### Crystals that contain palladium, with calculated band gap and effective hole mass

This entry gives band gap and effective hole mass for 7 crystals that contain palladium. The values come from PBEsol calculations in FLEUR. Relaxation of the structures was done earlier, with r2SCAN.

<table>
<tr><th>crystal</th><th>band gap (eV)</th><th>hole mass (mₑ)</th></tr>
<tr><td>ThPdSn (half-Heusler)</td><td>0.326</td><td>0.3</td></tr>
<tr><td>HfPdGe (half-Heusler)</td><td>0.585</td><td>0.4</td></tr>
<tr><td>ZrPdGe (half-Heusler)</td><td>0.665</td><td>0.5</td></tr>
<tr><td>LiHfAlPd (F-43m)</td><td>0.800</td><td>0.7</td></tr>
<tr><td>TiPdGe (half-Heusler)</td><td>0.683</td><td>0.8</td></tr>
<tr><td>LiZrAlPd (F-43m)</td><td>0.836</td><td>0.9</td></tr>
<tr><td>LiTiAlPd (F-43m)</td><td>0.828</td><td>1.2</td></tr>
</table>

Band gap and effective hole mass tend to rise together. Where the band gap is larger, the effective hole mass is mostly larger. An example that breaks the trend is LiHfAlPd, whose band gap of 0.800 eV is larger than the 0.683 eV of TiPdGe, but whose effective hole mass of 0.7 mₑ is smaller than the 0.8 mₑ of TiPdGe. The series LiTiAlPd 1.2 mₑ, LiZrAlPd 0.9 mₑ, LiHfAlPd 0.7 mₑ replaces one element by the next one down its group. The effective hole mass decreases every time. Band gaps here are from PBEsol, which usually underestimates them.